Density, mean nearest-neighbour distance and formation energy: values for crystals of two elements

Calculations with MACE-MPA-0 in MACE 0.3.16 supplied the density, mean nearest-neighbour distance and formation energy shown below for 9 crystals of two elements. The mean atomic mass is not a calculated result but follows directly from the formula.

| crystal | density (g/cm³) | mean nearest-neighbour distance (Å) | formation energy (eV/atom) | mean atomic mass (u) |
|---|---|---|---|---|
| SiO2 (Fddd) | 2.373 | 1.622 | -2.9649 | 20.03 |
| GeO2 (rutile) | 5.953 | 1.899 | -1.7836 | 34.88 |
| In2O3 (P-42_1c) | 5.724 | 2.104 | -1.5660 | 55.53 |
| Hf4N3 (R3m) | 13.501 | 2.253 | -1.5606 | 108.00 |
| GaNi2 (P6/mmm) | 8.629 | 2.404 | -0.1377 | 62.37 |
| Ni3Pt (P-6m2) | 12.341 | 2.512 | 0.0482 | 92.79 |
| Ta3Ge (Pm-3n) | 15.339 | 2.629 | -0.2041 | 153.87 |
| Nb8Au (I4/mmm) | 9.564 | 2.847 | -0.0436 | 104.47 |
| PdBi (Cmc2_1) | 11.953 | 2.904 | -0.3222 | 157.70 |

There is a general tendency for the mean nearest-neighbour distance to be larger in crystals with a higher formation energy. The tendency does not hold for Ni3Pt and PdBi. With a formation energy of 0.0482 eV/atom, Ni3Pt exceeds PdBi (-0.3222 eV/atom), while its mean nearest-neighbour distance of 2.512 Å is smaller than the 2.904 Å of PdBi.

In this table the highest formation energy belongs to Ni3Pt (0.0482 eV/atom) and the lowest to SiO2 (-2.9649 eV/atom). Splitting the table gives a mean formation energy of -2.1048 eV/atom for the 3 crystals that contain oxygen and of -0.3700 eV/atom for all others.